**Crystals of space group P-6m2: phonon-limited resistivity at 300 K and minimum optical phonon frequency**

Using the unnamed code with PBEsol, the phonon-limited resistivity at 300 K and minimum optical phonon frequency were calculated for 13 crystals of space group P-6m2. The table shows the results.

\begin{tabular}{lrr}
\hline
crystal & resistivity from phonons at 300 K (μΩ cm) & min. optical phonon at Γ (cm⁻¹) \\
\hline
AlMoC2 & 9.78 & 230.6 \\
PtRu3 & 10.06 & 86.0 \\
VWN2 & 13.09 & 214.9 \\
Cu6RhIr & 20.18 & 67.5 \\
Mo2GeC & 21.14 & 184.8 \\
TaVB2 & 21.95 & 214.9 \\
HfNbN2 & 23.94 & 141.4 \\
Nb4MoC2N3 & 25.20 & 109.7 \\
Zr4AlSiN2 & 31.20 & 81.8 \\
TaMo3N4 & 32.65 & 126.9 \\
V2W3C5 & 42.06 & 79.3 \\
ZrAlWC & 66.74 & 63.8 \\
Zr3MoN4 & 114.14 & 36.8 \\
\hline
\end{tabular}

In most cases, a crystal with a higher minimum optical phonon frequency has a lower phonon-limited resistivity at 300 K. Against this tendency, TaMo3N4 has a higher minimum optical phonon frequency than Cu6RhIr (126.9 cm⁻¹ against 67.5 cm⁻¹) and still a higher phonon-limited resistivity at 300 K (32.65 μΩ cm against 20.18 μΩ cm). Grouping the crystals helps here: the 3 that contain zirconium have a mean minimum optical phonon frequency of 60.8 cm⁻¹, the rest a mean of 145.6 cm⁻¹. For the minimum optical phonon frequency, the extremes are AlMoC2 at 230.6 cm⁻¹ and Zr3MoN4 at 36.8 cm⁻¹.